### Computed density, density of states near the Fermi level and lattice parameter a for crystals of space group P3m1 that contain carbon

We ran r2SCAN in VASP 6.6.1 on 9 crystals of space group P3m1 that contain carbon. What came out is the density, density of states near the Fermi level and lattice parameter a you see in the table. The mean atomic mass is here for reference. It's fixed by the formula, not computed.

```
crystal,density (g/cm³),DOS within 0.2 eV of the Fermi level (states/eV per atom),a (Å),mean atomic mass (u)
Si3GeSnC3,4.6,0.121,3.383,38.95
TaNbSi3C5,5.9,0.360,3.179,41.82
ZrSi3Ge3C,4.2,0.057,3.843,50.67
SnGeSiC,5.2,0.036,3.715,57.86
Hf2TiCN2,11.0,0.288,3.175,74.15
HfNbMo2C2,9.8,0.416,3.120,81.22
HfTa3Al2C2,11.3,0.305,3.112,99.92
Ta3VC2,13.0,0.301,3.070,102.97
GePb4C,9.2,0.399,3.630,152.24
```

Which crystal has the largest lattice parameter a? That's ZrSi3Ge3C, at 3.843 Å. The smallest belongs to Ta3VC2, at 3.070 Å. The lattice parameter a and the density mostly pull in opposite directions. The crystals with the larger lattice parameter a tend to have the lower density. The trend isn't perfect. Compare SnGeSiC with Si3GeSnC3. Lattice parameter a: 3.715 Å and 3.383 Å. Density: 5.2 g/cm³ and 4.6 g/cm³. So SnGeSiC has the larger lattice parameter a, but its density is higher. There are 4 crystals here that contain germanium. On average their lattice parameter a is 3.643 Å, against 3.131 Å for the remaining ones.